### Band gaps for a set of crystals of space group R3c

This table covers 9 crystals of space group R3c. The columns give band gaps, calculated with HSE06 using VASP. Structure relaxation was done separately, with PBEsol. The mean atomic mass is not a result of the calculations. It follows from the formula.

\begin{tabular}{lrr}
\hline
crystal & mean atomic mass (u) & band gap (eV) \\
\hline
YScO3 & 36 & 6.316 \\
ScGaO3 & 33 & 5.682 \\
AlInO3 & 38 & 4.134 \\
CdTiO3 & 42 & 4.103 \\
CrSbO3 & 44 & 3.586 \\
FeSbO3 & 45 & 3.067 \\
AlGaS3 & 39 & 2.621 \\
NaNbS3 & 42 & 1.389 \\
NaBiO3 & 56 & 1.383 \\
\hline
\end{tabular}

Where the mean atomic mass is higher, the band gap is usually smaller. One exception involves CrSbO3 and AlGaS3. Of the two, CrSbO3 has the higher mean atomic mass, 44 u to 39 u. Its band gap, at 3.586 eV, is larger than the 2.621 eV of AlGaS3. YScO3 has the largest band gap in the table, at 6.316 eV. NaBiO3 has the smallest, at 1.383 eV.